Data set of change in volume per atom and density of states near the Fermi level for point defects in crystals that contain tungsten

For 8 point defects in crystals that contain tungsten, the table reports the change in volume per atom and density of states near the Fermi level. These are calculated values: the unnamed code was used with r2SCAN throughout.

<table>
<tr><th>crystal</th><th>crystal structure</th><th>defect</th><th>change in volume (%)</th><th>DOS within 0.4 eV of the Fermi level (states/eV per atom)</th></tr>
<tr><td>NbWMo</td><td>P3m1</td><td>Pb-doped, cell of 27 atoms</td><td>1.1</td><td>0.537</td></tr>
<tr><td>WMo4</td><td>C2/m</td><td>12.5% Ta</td><td>1.3</td><td>0.485</td></tr>
<tr><td>Ta2WMoC4</td><td>Amm2</td><td>N-doped, cell of 24 atoms</td><td>-0.5</td><td>0.472</td></tr>
<tr><td>WN</td><td>WC type</td><td>25% F</td><td>7.5</td><td>0.413</td></tr>
<tr><td>TaWC</td><td>P3m1</td><td>Si-doped, cell of 27 atoms</td><td>3.1</td><td>0.340</td></tr>
<tr><td>W3Si5Ge</td><td>Fmm2</td><td>20% In</td><td>7.5</td><td>0.274</td></tr>
<tr><td>WSi2</td><td>I4/mmm</td><td>Ni-doped, cell of 27 atoms</td><td>-0.6</td><td>0.152</td></tr>
<tr><td>W3MoSi8</td><td>C2/m</td><td>Ga-doped, cell of 36 atoms</td><td>0.5</td><td>0.136</td></tr>
</table>

The change in volume per atom does not follow the density of states near the Fermi level in any clear way here. The highest density of states near the Fermi level in the table belongs to Pb-doped NbWMo, at 0.537 states/eV per atom. The lowest belongs to Ga-doped W3MoSi8, at 0.136 states/eV per atom.